## Tabulated electron affinity and minimum direct gap for films with (010) faces

Calculated values of the electron affinity and minimum direct gap are given below for 10 films with (010) faces. They were obtained with LAK, using VASP 6.6.1. The crystal structures had been relaxed beforehand with r2SCAN.

```
crystal          crystal structure    film  electron affinity (eV)  minimum direct gap (eV)
OsP2(010)                     Pnnm   5.9 Å                   4.814                      0.8
NaNO2(010)                    Imm2   8.1 Å                   4.386                      2.3
Ta2O5(010)                    Cmmm  13.1 Å                   4.320                      2.6
Al4GaSb5(010)                 Imm2  10.9 Å                   3.968                      1.6
Al2GaSb3(010)                 Imm2  13.1 Å                   3.934                      1.5
Cd3Te2Se(010)                 Imm2   6.7 Å                   3.755                      1.9
MgHf2O5(010)                  Cmcm  10.3 Å                   3.706                      3.8
MgCd2Te2Se(010)                 Cm   9.0 Å                   3.558                      2.4
PbF2(010)                     Pnma   3.9 Å                   1.944                      5.2
Mg5ZnO6(010)                  Cmmm  19.0 Å                   1.589                      4.2
```

The largest electron affinity in the table is found for OsP2(010) (4.814 eV), and the smallest electron affinity for Mg5ZnO6(010) (1.589 eV). The electron affinity tends to be smaller where the minimum direct gap is larger. Comparison of NaNO2(010) with Al2GaSb3(010) shows a departure from this pattern. The minimum direct gap of NaNO2(010) is larger (2.3 eV compared with 1.5 eV), whereas its electron affinity is larger (4.386 eV compared with 3.934 eV).